For 10 aluminium-doped crystals, the substitution energy and distance to the site's neighbours were calculated with PBE using GPAW. The results are collected in the following table.

```
crystal    crystal structure                             defect  substitution energy (eV)  mean distance to neighbours (Å)
NbC              zinc blende         Al-doped, cell of 32 atoms                       0.9                            2.054
VCo2Sn               Heusler         Al-doped, cell of 32 atoms                      -1.4                            2.493
Si7Ge3                   R3m         Al-doped, cell of 30 atoms                       0.7                            2.456
SiGe5                   P3m1         Al-doped, cell of 24 atoms                       0.2                            2.488
Be2B            antifluorite         Al-doped, cell of 48 atoms                       0.0                            2.081
Ge                  P6_3/mmc         Al-doped, cell of 32 atoms                       0.3                            2.485
SnPb5Se6                P2/m         Al-doped, cell of 24 atoms                       0.5                            2.685
Ge2Sn                  P-3m1         Al-doped, cell of 24 atoms                      -0.1                            2.601
BAs                        –  Al-doped, sheet, cell of 32 atoms                       0.1                            2.361
SnBiSbTe4                  –  Al-doped, sheet, cell of 28 atoms                       0.5                            2.964
```

For the crystals considered here, the substitution energy and the distance to the site's neighbours vary largely independently of each other. The highest substitution energy in the table belongs to Al-doped NbC (0.9 eV), whereas the lowest substitution energy is found for Al-doped VCo2Sn (-1.4 eV).

All defects considered are neutral. Their energies refer to atoms exchanged with the pure elements.